# Volume per atom, net spin moment per atom and formation energy in a set of crystals that contain oxygen

Using VASP 6.6.1 at the PBE+U level, I obtained the volume per atom, net spin moment per atom and formation energy for 14 crystals that contain oxygen, as tabulated below. The mean atomic mass is taken from the formula of each crystal and does not come from the computations.

| crystal | volume per atom (Å³) | mean atomic mass (u) | net moment per atom (μB) | formation energy (eV/atom) |
|---|---|---|---|---|
| LiV2CuO6 (C2/c) | 16.47 | 26.84 | 0.00 | -2.15 |
| Ba2CrRhO5 (Fmmm) | 15.53 | 56.62 | 0.10 | -2.17 |
| Mn2CrSO7 (P2_1) | 14.52 | 27.81 | 0.46 | -1.87 |
| Na2NiGeO4 (Pc) | 13.83 | 30.16 | 0.25 | -1.88 |
| KCrSn3O8 (Cm) | 13.70 | 44.25 | 0.23 | -2.16 |
| SrNiPO5 (C2) | 13.59 | 32.16 | 0.12 | -2.40 |
| Sr3Nb2VO9 (P-3m1) | 13.48 | 42.91 | 0.20 | -3.17 |
| NaLuVO4 (Pbcm) | 12.25 | 44.70 | 0.00 | -2.98 |
| CoAuO3 (Cmcm) | 12.02 | 60.78 | 0.00 | -0.67 |
| HfNi2O4 (P2_1) | 11.75 | 51.41 | 0.00 | -2.34 |
| Co2Si2O7 (C2/c) | 11.65 | 26.00 | 0.00 | -2.29 |
| BaV3Mn4O12 (P1) | 11.55 | 35.09 | 1.05 | -2.27 |
| Y2MnCoO6 (P2_1/c) | 11.25 | 38.77 | 0.60 | -2.88 |
| NiSO3 (Pnma) | 10.78 | 27.75 | 0.00 | -1.47 |

In these data, knowing the formation energy of a crystal says little about its net spin moment per atom. For Co2Si2O7 and BaV3Mn4O12, the net spin moments per atom (0.00 μB and 1.05 μB) differ clearly, although the formation energies (-2.29 eV/atom and -2.27 eV/atom) are nearly the same. Averaged over the 3 crystals that contain manganese, the net spin moment per atom is 0.70 μB. The remaining crystals average 0.08 μB.